Calculations with EAM in LAMMPS provided the mean nearest-neighbour distance and longitudinal speed of sound of 8 crystals of space group C2/m that contain molybdenum, which are listed in the table below.

```
crystal	mean nearest-neighbour distance (Å)	longitudinal speed of sound (km/s)
TaW2Mo	2.761	5.104
Ta2WMo2	2.752	5.084
Ta2W2Mo3	2.744	5.242
Ag3Mo5	2.743	5.312
W6Mo	2.737	5.322
Ti2Mo5	2.732	6.226
TiMo6	2.707	6.316
Ti2CuMo9	2.698	6.059
```

With 2.761 Å, the mean nearest-neighbour distance of TaW2Mo is the largest in the table. That of Ti2CuMo9, 2.698 Å, is the smallest. The mean nearest-neighbour distance and the longitudinal speed of sound tend to move in opposite directions: where the mean nearest-neighbour distance is larger, the longitudinal speed of sound is mostly lower. The trend does not hold for TaW2Mo and Ta2WMo2. Although the mean nearest-neighbour distance of TaW2Mo is larger, at 2.761 Å compared with 2.752 Å, its longitudinal speed of sound is higher: 5.104 km/s against 5.084 km/s.